Films that contain sodium: ionisation energy, electron affinity and minimum direct gap

The table below lists the ionisation energy, electron affinity and minimum direct gap of 20 films that contain sodium. All values were calculated with HSE06@PBE in GPAW. The crystal structures were relaxed beforehand with r2SCAN, a different method from the one used for the values here.

\begin{tabular}{lrrrrr}
\hline
crystal & crystal structure & film & ionisation energy (eV) & electron affinity (eV) & minimum direct gap (eV) \\
\hline
Na3Sb(0001) & P6\_3/mmc & 9.5 Å & 3.1 & 2.0 & 1.1 \\
NaTaN2(11-20) & R-3m & 4.7 Å & 4.3 & 2.6 & 1.7 \\
Na4SeS(101) & P4/mmm & 3.8 Å & 4.6 & 1.6 & 3.0 \\
NaS(11-20) & P6\_3/mmc & 11.2 Å & 4.8 & 2.5 & 2.3 \\
Na2TeO3(100) & Pma2 & 21.2 Å & 4.9 & 1.2 & 4.5 \\
Na2HfZnO4(010) & C2/m & 7.8 Å & 5.4 & 2.2 & 3.4 \\
NaBiS2(11-20) & R-3m & 4.1 Å & 5.5 & 2.4 & 3.3 \\
Na4ZnCdS4(001) & I222 & 5.4 Å & 5.6 & 2.4 & 3.2 \\
Na5LiC6(010) & Imm2 & 18.2 Å & 5.6 & 1.1 & 4.5 \\
NaLiSiH6(110) & F-43m & 5.0 Å & 5.6 & 2.4 & 3.3 \\
NaLuS2(11-20) & R-3m & 7.7 Å & 5.8 & 2.1 & 3.7 \\
Na3PN2O6(010) & Imm2 & 5.2 Å & 6.4 & 2.0 & 4.4 \\
NaSbO3(100) & Pnma & 11.0 Å & 7.6 & 5.1 & 2.5 \\
NaBiF4(11-20) & R-3m & 8.0 Å & 7.6 & 1.7 & 5.9 \\
NaCl(001) & rock salt & 14.0 Å & 7.7 & 1.3 & 6.4 \\
NaF(001) & rock salt & 11.4 Å & 8.6 & 0.8 & 7.8 \\
NaMoO3F(010) & P2\_1/m & 3.7 Å & 9.2 & 3.5 & 5.7 \\
K2NaAlF6(110) & Fm-3m & 11.5 Å & 9.3 & 1.8 & 7.5 \\
NaMgF3(001) & Pnma & 5.4 Å & 9.6 & 1.8 & 7.8 \\
NaBF4(001) & Cmcm & 13.7 Å & 11.1 & 1.0 & 10.3 \\
\hline
\end{tabular}

At 5.1 eV, NaSbO3(100) tops the table in electron affinity, while NaF(001) sits at the bottom with 0.8 eV. The electron affinity mostly runs against the minimum direct gap. Crystals whose minimum direct gap is larger generally show a smaller electron affinity. Compare NaMoO3F(010) with Na4SeS(101). The minimum direct gap is 5.7 eV for NaMoO3F(010) and 3.0 eV for Na4SeS(101), so NaMoO3F(010) has the larger minimum direct gap. Even so, its electron affinity is larger: 3.5 eV against 1.6 eV. The same kind of exception appears for NaMgF3(001) and Na5LiC6(010). The minimum direct gap of NaMgF3(001) is larger (7.8 eV against 4.5 eV for Na5LiC6(010)), and still its electron affinity is larger, with 1.8 eV compared with 1.1 eV. A mean electron affinity of 2.8 eV is found for the 5 crystals that contain oxygen, against 1.8 eV for the remaining ones.